The table below lists the change in volume per atom, substitution energy and distance to the site's neighbours of 8 zirconium-doped crystals, all calculated at the PET-MAD-S 1.6 level with UPET.

\begin{tabular}{lrrrrr}
\hline
crystal & crystal structure & defect & change in volume (\%) & substitution energy (eV) & mean distance to neighbours (Å) \\
\hline
ThPdSn & half-Heusler & Zr-doped, cell of 24 atoms & -2.216 & 0.954 & 2.82 \\
HfSiO4 & I4\_1/amd & Zr-doped, cell of 36 atoms & 0.259 & 0.155 & 2.20 \\
HfTiCN & R3m & Zr-doped, cell of 28 atoms & 0.321 & 0.169 & 2.27 \\
HfTi2N3 & I4/mmm & Zr-doped, cell of 30 atoms & 0.343 & 0.158 & 2.21 \\
Sc3Ta3Cd2 & P-4m2 & Zr-doped, cell of 32 atoms & 0.840 & -0.217 & 3.04 \\
TiCo6W & P4/mmm & Zr-doped, cell of 32 atoms & 1.452 & 0.624 & 2.58 \\
TiSi & Cmmm & Zr-doped, cell of 32 atoms & 1.539 & 0.175 & 2.85 \\
TiN & rock salt & Zr-doped, cell of 32 atoms & 1.944 & 0.493 & 2.19 \\
\hline
\end{tabular}

No evident connection between the distance to the site's neighbours and the change in volume per atom emerges from these values. Zr-doped HfSiO4 and Zr-doped TiN have almost the same distance to the site's neighbours (2.20 Å and 2.19 Å), but clearly different changes in volume per atom: 0.259 % and 1.944 %. For the other crystals the mean distance to the site's neighbours is 2.70 Å, while for the 3 that contain nitrogen it is 2.22 Å. Each defect is treated as neutral, with its energy referred to the pure elements as the source or sink of atoms.